## A look at volume per atom and density in crystals that contain carbon

For 13 crystals that contain carbon, the volume per atom and density listed here come from calculations with PBE, carried out in SIESTA 5.4.2. The mean atomic mass shown alongside follows from the formula alone and is not a calculated result.

| crystal | volume per atom (Å³) | density (g/cm³) | mean atomic mass (u) |
|---|---|---|---|
| Na3LiC4 (Pmm2) | 16.662 | 1.544 | 15.49 |
| NaC (Immm) | 17.890 | 1.624 | 17.50 |
| Ti8CN3 (C222) | 12.956 | 4.667 | 36.41 |
| TiTa2V5C4 (P3m1) | 12.052 | 8.181 | 59.38 |
| Hf3Ti3CN5 (P2/m) | 10.960 | 9.610 | 63.43 |
| Zr2HfCN2 (P3m1) | 12.368 | 8.972 | 66.83 |
| Hf2TiC2N (P3m1) | 11.633 | 10.536 | 73.81 |
| ZrHf2C3 (P-3m1) | 12.779 | 10.487 | 80.71 |
| HfTa2NbC4 (Cmmm) | 11.552 | 12.242 | 85.17 |
| Ta3NbC3 (R3m) | 12.462 | 12.788 | 95.97 |
| Nb2Ge3Pb4C3 (P3m1) | 22.919 | 7.659 | 105.71 |
| TaWC (P3m1) | 13.304 | 15.677 | 125.60 |
| Hf4SiC (Imma) | 19.231 | 10.852 | 125.68 |

The density spans a range from 1.544 g/cm³ for Na3LiC4 up to 15.677 g/cm³ for TaWC. As a rule, crystals with a higher mean atomic mass here also have a higher density, though the pattern is not without exceptions. Not every crystal follows suit. Although Nb2Ge3Pb4C3 exceeds Hf2TiC2N in mean atomic mass, with 105.71 u against 73.81 u, its density of 7.659 g/cm³ is lower than that of Hf2TiC2N, which is 10.536 g/cm³. The atoms of Nb2Ge3Pb4C3 are heavier than those of Hf2TiC2N, yet Nb2Ge3Pb4C3 comes out less dense. This is entirely down to the room they occupy, a volume per atom of 22.919 Å³ as opposed to 11.633 Å³ for Hf2TiC2N. A mean density of 12.222 g/cm³ for the 4 crystals that contain tantalum stands against 7.328 g/cm³ for all the others. It is typical for PBE to give slightly larger volumes than measured, and the densities are correspondingly a little too low.